We calculated the density, lattice parameter a and band gap of 6 crystals of space group P6_3/mmc that contain oxygen with PBE+D3(BJ), using VASP. The table collects the results. Mean atomic mass is given for reference. It is determined by the formula, not computed. The band gaps here are from PBE+D3(BJ), which usually underestimates them compared with measurement.

```
crystal  mean atomic mass (u)  density (g/cm³)   a (Å)  band gap (eV)
NiO2                    30.23            4.591  2.8142          0.913
WO2                     71.95           10.293  2.8306          1.088
NbO2                    41.63            5.627  2.9617          0.000
GaCuO2                  41.32            6.147  2.9900          0.867
CuO                     39.77            5.242  3.2050          0.000
HgBiO2                 110.39            9.323  3.6141          0.000
```

- Crystals with a higher mean atomic mass mostly have a higher density too.
- Compare NbO2 and GaCuO2. The mean atomic mass of NbO2 is higher, 41.63 u against 41.32 u, but its density is lower: 5.627 g/cm³ against 6.147 g/cm³.
- Heavier atoms would raise the density of NbO2, but they are spread out more, 12.3 Å³ per atom against 11.2 Å³ for GaCuO2. Since density is mean atomic mass over volume per atom, NbO2 ends up the less dense crystal.
- The density ranges from 4.591 g/cm³ for NiO2 up to 10.293 g/cm³ for WO2.